The table below lists the electron affinity, minimum direct gap and ionisation energy of 12 films with (010) faces, all calculated with MS2 in VASP. The crystal structures used here had been relaxed beforehand with r2SCAN.

```
crystal          crystal structure    film  electron affinity (eV)  minimum direct gap (eV)  ionisation energy (eV)
GeSnSb2Te5(010)                 Cm  12.4 Å                   4.019                      0.6                     4.6
AlIn2SbAs2(010)               Imm2   8.6 Å                   3.958                      1.0                     4.8
Al4Sb2AsP(010)                  Cm  10.4 Å                   4.431                      1.1                     5.2
Tl3AsSe2S(010)                  Cm  14.4 Å                   3.497                      1.2                     4.7
TaVO5(010)                  P2_1/m   9.3 Å                   5.121                      1.4                     6.5
Al4AsP3(010)                    Cm   9.8 Å                   4.548                      1.4                     5.9
Zn2SnO4(010)                  Pbam  14.6 Å                   4.716                      1.5                     6.3
Ca2PbO4(010)                  Pbam  14.6 Å                   3.242                      2.0                     5.0
NaNO2(010)                    Imm2  13.5 Å                   4.207                      2.5                     6.6
SiGeO4(010)                   Cmmm   9.2 Å                   5.258                      2.5                     7.7
ZnWO4(010)                    P2/c  11.4 Å                   4.137                      3.3                     7.3
NaMoO3F(010)                P2_1/m   7.4 Å                   4.897                      3.4                     8.3
```

There is a general tendency in the table for the minimum direct gap to increase as the ionisation energy increases. You can see an exception in TaVO5(010) and Ca2PbO4(010): TaVO5(010) has the higher ionisation energy of the two, 6.5 eV compared with 5.0 eV, and still its minimum direct gap (1.4 eV) is smaller than that of Ca2PbO4(010) (2.0 eV). The minimum direct gap ranges from 0.6 eV for GeSnSb2Te5(010) up to 3.4 eV for NaMoO3F(010).